Crystals that contain silicon: density, formation energy and Fermi velocity

The density, formation energy and Fermi velocity shown here were obtained from AM05 calculations in VASP for 7 crystals that contain silicon. The mean atomic mass followed from the formula and was therefore not one of the calculated results.

| crystal | structure | density (g/cm³) | formation energy (eV/atom) | mean Fermi velocity (×10⁵ m/s) | mean atomic mass (u) |
|---|---|---|---|---|---|
| SiGe | I-4m2 | 5.0 | 0.22 | 13.4 | 50.36 |
| SiPb | I-4m2 | 8.3 | 0.53 | 12.2 | 117.64 |
| PtSi | zinc blende | 9.6 | −0.35 | 9.6 | 111.58 |
| NiSi2 | I4/mmm | 5.2 | −0.12 | 6.3 | 38.29 |
| Ti2SiGe | C2/m | 5.5 | −0.59 | 3.8 | 49.11 |
| TaSiC2 | R3m | 8.0 | 0.12 | 3.8 | 58.26 |
| Co2SiGe | P4/mmm | 8.1 | −0.38 | 3.4 | 54.65 |

When the crystals were compared, those with a higher Fermi velocity mostly also had a higher formation energy. An exception to this was PtSi: its Fermi velocity (9.6 ×10⁵ m/s) was higher than that of TaSiC2 (3.8 ×10⁵ m/s), but its formation energy (−0.35 eV/atom) was lower than that of TaSiC2 (0.12 eV/atom).